Calculated density and minimum optical phonon frequency of crystals that contain tellurium

The table lists the density and minimum optical phonon frequency of 19 crystals that contain tellurium, calculated with PBE in GPAW.

```
crystal,density (g/cm³),min. optical phonon at Γ (cm⁻¹)
YTe (WC type),6.1,153.18
TaTe4 (P4/mcc),7.6,62.93
GeSnTe2 (Cm),6.1,60.79
Zn2TeSe (P-4m2),5.3,60.46
Mg4Te3Se (P-43m),3.6,57.58
InCuTe2 (I-42d),5.8,49.47
In2CdTe2Se2 (C2),5.3,47.47
Zn2TeSe (R3m),5.3,47.16
Zn5TeC2 (P-62m),5.9,41.23
MgZnTe2 (R3m),4.5,40.37
TlBiTe2 (R-3m),7.7,39.56
Cd3TeSeS (Imm2),5.3,36.02
TeSe2 (P4_32_12),4.9,33.39
MnCdTe2 (R3m),5.2,32.88
Cd3TeSeS (P3m1),5.3,28.50
CdHg2Te2S (P3m1),6.7,19.80
Hg2TeSe (P3m1),7.5,19.42
Pb2TeSe (P-4m2),5.8,13.82
NaBiTe2 (P4/mmm),6.3,-94.26
```

Among these crystals, the minimum optical phonon frequency is highest for YTe and lowest for NaBiTe2, at 153.18 cm⁻¹ and -94.26 cm⁻¹ respectively. In this table, the minimum optical phonon frequency and the density show no clear relation to each other. In the table of phonon frequencies, negative values stand for imaginary frequencies, which indicate that the structure is not stable in this form.